For 8 point defects in crystals that contain oxygen, maximum atomic spin moment and gap between filled and empty levels were calculated with HSEsol in VASP and are tabulated below. Before these calculations, each structure was relaxed with LDA.

```
crystal,crystal structure,defect,max. spin moment of an atom (μB),gap between filled and empty levels (eV)
TaNbO5,Pmn2_1,10% N,0.6,0.00
Li7TaO6,R3,14.3% Ni,1.0,0.00
Mg4CdCuO6,P2/m,16.7% N,0.7,0.28
ScAlO3,R-3,"Sc vacancy, cell of 39 atoms",0.6,0.33
Ta2O5,Cmmm,25% Zr,0.3,0.37
CdCu2O4,I4_1/amd,"Cd vacancy, cell of 27 atoms",0.4,0.77
ZrPbBi2O6,R3,"Pb-on-Bi antisite (site 2 of 2), cell of 30 atoms",0.2,0.81
La3YO6,P3m1,"N-doped, cell of 30 atoms",0.6,1.89
```

- Among these crystals, Li7TaO6 with 14.3% Ni shows the largest maximum atomic spin moment and the Pb-on-Bi antisite in ZrPbBi2O6 the smallest, with 1.0 μB and 0.2 μB.
- A larger gap between filled and empty levels tends to go with a smaller maximum atomic spin moment.
- The trend does not hold for N-doped La3YO6 and Ta2O5 with 25% Zr: with a larger gap between filled and empty levels (1.89 eV against 0.37 eV), N-doped La3YO6 has a larger maximum atomic spin moment (0.6 μB against 0.3 μB).